**Computed density of states near the Fermi level and formation energy for crystals of space group P3m1 that contain iridium**

We calculate the density of states near the Fermi level and formation energy of 10 crystals of space group P3m1 that contain iridium with PBEsol, using VASP 6.6.1, and collect the values in the table below.

```
crystal      DOS within 0.2 eV of the Fermi level (states/eV per atom)  formation energy (eV/atom)
NiAgIr2                                                           1.25                       0.237
CuAgIr                                                            0.74                       0.179
NiIr                                                              1.53                       0.084
Ir3Mo7                                                            0.91                       0.039
CuIrSbAs                                                          0.64                      −0.081
Al4Ir2Ru2Mo                                                       0.77                      −0.105
Al2CuIr                                                           0.40                      −0.148
Al4Ni3Cu2Ir                                                       0.51                      −0.384
NiPd2IrSi2                                                        0.38                      −0.534
Al6Pt3Ir                                                          0.25                      −0.950
```

The density of states near the Fermi level ranges from 0.25 states/eV per atom for Al6Pt3Ir to 1.53 states/eV per atom for NiIr. In general, the formation energy rises with the density of states near the Fermi level, although not in every case. The tendency does not hold between Ir3Mo7 and CuAgIr: the density of states near the Fermi level is 0.91 states/eV per atom for Ir3Mo7 and 0.74 states/eV per atom for CuAgIr, but the formation energy is 0.039 eV/atom for Ir3Mo7 and 0.179 eV/atom for CuAgIr, so Ir3Mo7 has the lower formation energy. For the 4 crystals that contain aluminium, the mean density of states near the Fermi level comes to 0.48 states/eV per atom. The remaining crystals average 0.91 states/eV per atom.

Some of the crystals here exist only on paper, and calculations like these do not tell which of them can be made.